## Band gaps for a set of crystals that contain scandium

For 10 crystals that contain scandium, band gaps were calculated with optB88-vdW using CP2K. The results are given below. The crystal structures were relaxed with r2SCAN beforehand. The column for mean atomic mass is computed from the formula alone.

| crystal | structure | mean atomic mass (u) | band gap (eV) |
|---|---|---|---|
| Sc2Al | P6_3/mmc | 38.96 | 0.00 |
| Sc2Si | P-62m | 39.33 | 0.00 |
| Y3Sc4N7 | R-3m | 38.90 | 0.00 |
| Sc3AuRu2 | P4/mmm | 89.00 | 0.00 |
| ScNbCS | R3m | 45.48 | 0.00 |
| Sc3AlN4 | R-3m | 27.23 | 0.31 |
| Sc3AlN4 | P2_1/m | 27.23 | 0.32 |
| YSc2AlN4 | C2/m | 32.73 | 0.40 |
| YScInN3 | Imm2 | 48.45 | 1.20 |
| Lu2YScO6 | R3 | 57.98 | 4.15 |

Averaged over the 4 entries that contain yttrium, the band gap is 1.44 eV, compared with 0.10 eV for the rest. Band gap and mean atomic mass show no consistent connection in these data.